### Data set of films that contain phosphorus: band gap and electron affinity

For 12 films that contain phosphorus we calculated the band gap and electron affinity with PBE+D3(BJ), using GPAW 26.7.0, and collected the results in the table below. Before these calculations, all structures had been relaxed with PBE.

| crystal | crystal structure | film | band gap (eV) | electron affinity (eV) |
|---|---|---|---|---|
| In2PN(11-20) | P3m1 | 7.8 Å | 0.7 | 4.6 |
| GaIn2P3(100) | I-4m2 | 6.1 Å | 0.5 | 4.7 |
| InP(110) | zinc blende | 8.4 Å | 1.2 | 4.0 |
| GaInSbP(11-20) | P3m1 | 4.3 Å | 1.5 | 3.6 |
| Ga3SbAsP(010) | Cm | 6.2 Å | 0.3 | 4.7 |
| Ga6As5P(010) | Cm | 18.2 Å | 0.9 | 4.1 |
| In3Sb2P(100) | I-4m2 | 9.1 Å | 0.5 | 4.0 |
| Al3GaAs3P(010) | Cm | 10.0 Å | 0.9 | 4.5 |
| LiBeP(100) | P4/nmm | 7.2 Å | 1.6 | 2.8 |
| LiZnP(110) | half-Heusler | 14.2 Å | 1.1 | 3.0 |
| Ga3In2P5(100) | Imm2 | 8.0 Å | 1.4 | 3.9 |
| Ga2AsP(100) | Pmn2_1 | 7.9 Å | 1.6 | 3.7 |

As a rule, the electron affinity is smaller where the band gap is larger. This is a tendency, not a strict law. Al3GaAs3P(010) and In3Sb2P(100) go against this tendency. Al3GaAs3P(010) has the larger band gap of the two (0.9 eV against 0.5 eV), yet its electron affinity (4.5 eV) is larger than that of In3Sb2P(100) (4.0 eV).